### Mean nearest-neighbour distance and density of states near the Fermi level across single layers, calculated values

The mean nearest-neighbour distance and density of states near the Fermi level of 14 single layers are tabulated below. I obtained them from calculations with r2SCAN, carried out in GPAW 26.7.0.

| crystal | mean nearest-neighbour distance (Å) | DOS within 0.2 eV of the Fermi level (states/eV per atom) |
|---|---|---|
| Nb2PdS6 | 2.405 | 0.1 |
| TiWSeS3 | 2.427 | 0.5 |
| ZnSiSe3 | 2.442 | 0.2 |
| Sc4SiCl4O | 2.495 | 0.3 |
| Ti2Se3S | 2.506 | 0.2 |
| V2PTe2 | 2.508 | 0.6 |
| PtMoSe4 | 2.533 | 0.8 |
| CuI2 | 2.560 | 0.8 |
| NbMoTeSe3 | 2.581 | 0.5 |
| HfWTe2Se2 | 2.644 | 0.6 |
| NbTeSe | 2.670 | 1.0 |
| ZrSnSe4 | 2.692 | 0.1 |
| ZnSiTe3 | 2.694 | 0.3 |
| MoTe2 | 2.721 | 0.2 |

No crystal in the table exceeds MoTe2 in mean nearest-neighbour distance (2.721 Å), and none falls below Nb2PdS6 (2.405 Å). I see no clear relation between mean nearest-neighbour distance and density of states near the Fermi level in this table. The mean nearest-neighbour distance of Ti2Se3S, 2.506 Å, is close to that of V2PTe2, 2.508 Å. Their densities of states near the Fermi level are not close: 0.2 states/eV per atom for Ti2Se3S and 0.6 states/eV per atom for V2PTe2.